**Calculated minimum direct gaps for a set of crystals of two elements**

For 6 crystals of two elements, the minimum direct gaps given here were obtained from calculations with r2SCAN, performed in the unnamed plane-wave code. The atomic positions and cell shapes were taken from earlier relaxations carried out with PBE. The mean atomic mass follows from the formula of each compound and is included for reference, not as a calculated result.

```
crystal	structure	minimum direct gap (eV)	mean atomic mass (u)
NiF2	rutile	3.0	32.2
Sc2O3	Ia-3	4.4	27.6
Al2S3	P6_1	3.7	30.0
SiO2	rutile	6.0	20.0
SiGe	Amm2	0.8	50.4
SnO2	P3_221	2.4	50.2
```

The minimum direct gap ranges from 0.8 eV for SiGe to 6.0 eV for SiO2. The sequence of the crystals by mean atomic mass is the exact reversal of their sequence by minimum direct gap.